The table below lists the elastic constant C12 and refractive index of 8 crystals that contain tungsten, calculated with PBE+D3(BJ) in VASP.

```
crystal  structure  C12 (GPa)  long-wavelength refractive index
WTeS        P6_3mc      33.51                             3.851
WTeS           R3m      36.27                             3.870
WMoSe4       P-6m2      39.21                             3.705
WSeS         P-6m2      44.46                             3.525
W2SeS3        P3m1      48.43                             3.474
WS2       P6_3/mmc      53.34                             3.407
WMoS4        P-6m2      54.40                             3.489
WS2            R3m      54.99                             3.433
```

In most cases a crystal with a higher refractive index than another has a lower elastic constant C12. Not every pair follows this. For WTeS (R3m) and WTeS (P6_3mc) the refractive index is 3.870 and 3.851, and the elastic constant C12 is 36.27 GPa and 33.51 GPa, so WTeS (R3m) has the higher refractive index but the higher elastic constant C12. The highest elastic constant C12 in the table belongs to WS2 (R3m) (54.99 GPa), the lowest to WTeS (P6_3mc) (33.51 GPa).